Here we look at 10 point defects in crystals that contain oxygen. For each one the table gives distance to the site's neighbours and change in volume per atom, calculated with PBE using Quantum ESPRESSO.

| crystal | crystal structure | defect | mean distance to neighbours (Å) | change in volume (%) |
|---|---|---|---|---|
| BaTiO3 | Amm2 | 25% Ga | 2.05 | -1.6 |
| RhRuO4 | P2_1/c | 12.5% As | 2.17 | 14.9 |
| PbTiO3 | P4mm | 16.7% N | 1.86 | -2.4 |
| Ga2O3 | R-3c | Pb-doped, cell of 40 atoms | 2.28 | 3.7 |
| MnPbO4 | Cmmm | Bi-doped, −1.2% biaxial strain in the (001) plane, cell of 24 atoms | 2.19 | 3.7 |
| BaSrTi2O6 | I4mm | 16.7% As | 2.61 | 32.3 |
| AlGaO3 | R-3 | Si-doped, cell of 40 atoms | 1.83 | 1.2 |
| VCrO4 | Cmcm | 16.7% Mo | 1.80 | 1.4 |
| MgZnGeO4 | C2/m | 12.5% N | 1.79 | 0.5 |
| NiO | R-3m | Sb-doped, cell of 28 atoms | 2.28 | 5.3 |

Most crystals with a larger distance to the site's neighbours also have a larger change in volume per atom. This is a tendency, not a strict rule. The tendency does not hold everywhere. Take BaTiO3 with 25% Ga and VCrO4 with 16.7% Mo. The distance to the site's neighbours of BaTiO3 with 25% Ga is 2.05 Å and that of VCrO4 with 16.7% Mo is 1.80 Å, so BaTiO3 with 25% Ga has the larger distance to the site's neighbours. Even so, the change in volume per atom of BaTiO3 with 25% Ga is smaller than that of VCrO4 with 16.7% Mo, -1.6 % compared with 1.4 %. Of all the crystals here, BaSrTi2O6 with 16.7% As has the largest change in volume per atom, with 32.3 %. The smallest change in volume per atom is found for PbTiO3 with 16.7% N, with -2.4 %.